The formation energy and density of states near the Fermi level shown below for 16 crystals of space group I-4m2 were calculated with r2SCAN, with every run done in GPAW.

```
crystal    formation energy (eV/atom)  DOS within 0.2 eV of the Fermi level (states/eV per atom)
Ge5C                            0.407                                                       0.06
Au4BrN                          0.588                                                       0.15
SnSbO4                         −1.485                                                       0.18
SrMnAuAs2                      −0.703                                                       0.25
MgGaCu2                        −0.077                                                       0.29
VWO4                           −2.234                                                       0.35
MgGaIn2                        −0.034                                                       0.35
TaSi2C3                         0.008                                                       0.36
SiSn                            0.463                                                       0.38
TiMoN                          −0.898                                                       0.47
TiMoC                          −0.470                                                       0.53
Ga2GeTe4                       −0.074                                                       0.56
HfCoNiSi2                      −0.702                                                       0.71
TlAuSe2                        −0.006                                                       0.74
InSnO4                         −1.370                                                       1.10
MgTi2Ga                        −0.093                                                       1.16
```

- The highest formation energy in the table, 0.588 eV/atom, is found for Au4BrN. At the other end, VWO4 has the lowest formation energy, −2.234 eV/atom.
- Knowing the density of states near the Fermi level of a crystal in this set tells us little about its formation energy.
- If we split the table into crystals that contain oxygen and those that do not, the 3 in the first group have a mean formation energy of −1.696 eV/atom and the rest a mean of −0.122 eV/atom.